## Crystals that contain gallium, calculated mean nearest-neighbour distance and band gap

Below are 6 crystals that contain gallium with their mean nearest-neighbour distance and band gap. Each value was computed in VASP at the revTPSS level.

```
crystal	mean nearest-neighbour distance (Å)	band gap (eV)
Ta2GaC (P6_3/mmc)	2.326	0.00
GaFe2Co (F-43m)	2.444	0.00
Al2Ga2InSb5 (Cm)	2.676	0.62
GaAlSb2 (R3m)	2.659	0.59
ScGaIn2O6 (R3)	2.054	2.30
GaNi6Si (P4/mmm)	2.439	0.00
```

The mean nearest-neighbour distance and the band gap show no clear relation in this table.